Calculated net spin moment per atom, density and mean nearest-neighbour distance of crystals that contain nickel

We report the net spin moment per atom, density and mean nearest-neighbour distance of 18 crystals that contain nickel, calculated at the PBEsol level with Quantum ESPRESSO.

| crystal | structure | net moment per atom (μB) | density (g/cm³) | mean nearest-neighbour distance (Å) |
|---|---|---|---|---|
| Fe3Co2Ni | P-3m1 | 2.060 | 8.678 | 2.42 |
| Fe3Ni | Cu3Au type | 1.631 | 8.641 | 2.49 |
| MnFeNi4Pd2 | P4/mmm | 1.228 | 9.706 | 2.55 |
| CoNi | WC type | 1.197 | 9.400 | 2.45 |
| MnNiPdPt | Pmmm | 1.153 | 13.023 | 2.63 |
| MnNiRhPb | F-43m | 1.067 | 11.772 | 2.69 |
| MnNi2Sb | P4/mmm | 0.978 | 8.884 | 2.55 |
| Co3Ni3Cu2 | P-4m2 | 0.859 | 9.379 | 2.46 |
| CoNiPd2 | Pmmm | 0.837 | 10.828 | 2.60 |
| FeNi2Sb | Heusler | 0.806 | 9.426 | 2.57 |
| Mn3Ni3AsP2 | P-6 | 0.768 | 7.722 | 2.27 |
| NiPt | P-3m1 | 0.518 | 16.121 | 2.51 |
| KMgNiIO6 | P312 | 0.200 | 3.812 | 2.04 |
| La2TiNiO6 | Fm-3m | 0.200 | 6.859 | 2.08 |
| MnFeNiO4 | Imma | 0.143 | 5.622 | 1.91 |
| NiAg | Cmmm | 0.133 | 10.085 | 2.60 |
| Al2Ni9Ge | P-3m1 | 0.120 | 8.307 | 2.48 |
| MnFeNiPt | Pmmm | 0.000 | 12.410 | 2.58 |

At the two ends of the density range sit NiPt, with 16.121 g/cm³, and KMgNiIO6, with 3.812 g/cm³. The mean nearest-neighbour distance and the density broadly rise together: where the mean nearest-neighbour distance is larger, the density is mostly higher. An exception appears for NiAg and NiPt, where NiAg has the larger mean nearest-neighbour distance (2.60 Å against 2.51 Å) but a lower density (10.085 g/cm³ against 16.121 g/cm³).